This table holds calculated values for 11 crystals that contain copper. It gives their density of states near the Fermi level and Fermi velocity. PBE+D3(BJ) in Quantum ESPRESSO was used. Before these calculations, the structures were relaxed with PBEsol. Mean atomic mass is fixed by the formula. It is not an output of the calculations.

```
crystal  structure  mean atomic mass (u)  DOS within 0.2 eV of the Fermi level (states/eV per atom)  mean Fermi velocity (×10⁵ m/s)
MgCuO2        R-3m                 29.96                                                      0.792                             1.3
ZnCuO2        P3m1                 40.23                                                      0.652                             2.2
Cu2IN           C2                 67.00                                                      0.673                             3.3
Cu2NCl          C2                 44.14                                                      0.431                             3.6
GaCuS2      P4/mmm                 49.35                                                      0.372                             7.0
GaCuSe2     P4/mmm                 72.80                                                      0.403                             7.6
GaCuTe2     P4/mmm                 97.12                                                      0.455                             7.8
Cu2AgAu       P3m1                107.98                                                      0.297                            10.8
ZnCu          R-3m                 64.46                                                      0.273                            11.5
ZnCu        P4/mmm                 64.46                                                      0.250                            13.3
ZnCu     CsCl type                 64.46                                                      0.244                            13.5
```

Crystals with a higher density of states near the Fermi level mostly have a lower Fermi velocity. One exception is GaCuTe2. It has a higher density of states near the Fermi level than GaCuS2 (0.455 states/eV per atom against 0.372 states/eV per atom), but a higher Fermi velocity (7.8 ×10⁵ m/s against 7.0 ×10⁵ m/s). Consider GaCuS2 0.372 states/eV per atom, GaCuSe2 0.403 states/eV per atom, GaCuTe2 0.455 states/eV per atom. One element goes down a group from each crystal to the next. The density of states near the Fermi level rises every time. The density of states near the Fermi level ranges from 0.244 states/eV per atom for ZnCu (CsCl type) to 0.792 states/eV per atom for MgCuO2.